The table lists 9 films that contain germanium with their ionisation energy and mean nearest-neighbour distance. All values were calculated with PBEsol in Quantum ESPRESSO.

| crystal | crystal structure | film | ionisation energy (eV) | mean nearest-neighbour distance (Å) |
|---|---|---|---|---|
| SiGeO4(100) | Pmn2_1 | 4.2 Å | 7.27 | 1.69 |
| Si2GeN4(010) | P2_1/m | 5.9 Å | 6.23 | 1.69 |
| GeO2(0001) | P3_121 | 7.6 Å | 8.24 | 1.76 |
| ZnGeN2(11-20) | R3m | 4.8 Å | 5.69 | 1.82 |
| ZrGeO4(001) | I4_1/a | 10.5 Å | 7.56 | 1.83 |
| ZrGeSO3(001) | – | 10 Å, S at the surface | 6.02 | 1.91 |
| GeSnO4(001) | P-42_1m | 12.2 Å | 5.89 | 1.93 |
| Ti2NiPtGe2(11-20) | R3m | 8.1 Å | 4.24 | 2.39 |
| ZrPtGe(110) | half-Heusler | 4.3 Å | 4.08 | 2.55 |

- A higher ionisation energy tends to go with a smaller mean nearest-neighbour distance. The rule does not hold for every pair.
- ZrGeO4(001) and Si2GeN4(010) go against this tendency. ZrGeO4(001) has the higher ionisation energy of the two (7.56 eV against 6.23 eV). Yet its mean nearest-neighbour distance is larger (1.83 Å against 1.69 Å).
- Likewise, ZrGeSO3(001) runs against the tendency when compared with ZnGeN2(11-20). Its ionisation energy of 6.02 eV is higher than the 5.69 eV of ZnGeN2(11-20). Its mean nearest-neighbour distance of 1.91 Å is larger than the 1.82 Å of ZnGeN2(11-20).
- The 5 crystals that contain oxygen have a mean ionisation energy of 7.00 eV. The other crystals have a mean of 5.06 eV.
- The highest ionisation energy in the table belongs to GeO2(0001), at 8.24 eV. The lowest belongs to ZrPtGe(110), at 4.08 eV.